Crystals that contain vanadium: density of states near the Fermi level and net spin moment per atom

This table covers 12 crystals that contain vanadium. Listed are density of states near the Fermi level and net spin moment per atom, calculated at the MS2 level with VASP. Before the calculations, each structure was relaxed with PBEsol.

| crystal | structure | DOS within 0.2 eV of the Fermi level (states/eV per atom) | net moment per atom (μB) |
|---|---|---|---|
| Ba2NbVO6 | P4/mmm | 0.23 | 0.180 |
| TiVCd3Cu3 | P4mm | 0.57 | 0.308 |
| TiVCu3Pb3 | P4mm | 0.61 | 0.357 |
| NbVSe4 | Cmmm | 0.54 | 0.272 |
| LaVO3 | cubic perovskite | 0.56 | 0.400 |
| Nb2VC | P6_3/mmc | 0.63 | 0.435 |
| TaVO4 | Cmmm | 0.32 | 0.332 |
| NbVO4 | Cmmm | 0.30 | 0.318 |
| VMnBi2Br2 | Pm | 0.44 | 1.182 |
| V2Cu3Ir3 | P-4m2 | 0.63 | 0.267 |
| VSnS4 | Cmmm | 0.26 | 0.179 |
| La2VFeS6 | Fm-3m | 0.72 | 0.099 |

At the top of the density of states near the Fermi level range is La2VFeS6 with 0.72 states/eV per atom. At the bottom is Ba2NbVO6 with 0.23 states/eV per atom. Density of states near the Fermi level does not follow net spin moment per atom in any clear way across this table.